Films that contain tellurium: calculated band gap, mean nearest-neighbour distance and surface energy

For 7 films that contain tellurium, the band gap, mean nearest-neighbour distance and surface energy were calculated with r2SCAN in VASP. The results are given in the following table.

| crystal | crystal structure | film | band gap (eV) | mean nearest-neighbour distance (Å) | surface energy (J/m²) |
|---|---|---|---|---|---|
| TaTe4(110) | P4/mcc | 9.2 Å | 0.0 | 2.84 | 0.16 |
| Cs2TeCl6(111) | Fm-3m | 12.0 Å | 3.0 | 2.80 | 0.08 |
| HgTe(10-10) | wurtzite | 4.0 Å | 1.2 | 2.78 | 0.12 |
| Ge3Sn2Te4Se(11-20) | R3m | 8.5 Å | 0.8 | 2.76 | 0.24 |
| Mg3Zn2CdTe6(10-10) | P31m | 20.1 Å | 2.2 | 2.69 | 0.30 |
| ZnAlSbTe(11-20) | R3m | 8.7 Å | 1.6 | 2.62 | 0.48 |
| ZnTe(110) | zinc blende | 17.1 Å | 2.1 | 2.62 | 0.32 |

The surface energy tends to decrease as the mean nearest-neighbour distance increases. Crystals whose mean nearest-neighbour distance is larger mostly show a lower surface energy. One exception is TaTe4(110), compared with Cs2TeCl6(111). Although the mean nearest-neighbour distance of TaTe4(110) is larger (2.84 Å against 2.80 Å), its surface energy (0.16 J/m²) is higher than that of Cs2TeCl6(111) (0.08 J/m²).

For the 3 crystals in the table that contain zinc, the mean surface energy amounts to 0.37 J/m². The remaining crystals average 0.15 J/m². The surface energy ranges from 0.08 J/m² for Cs2TeCl6(111) to 0.48 J/m² for ZnAlSbTe(11-20).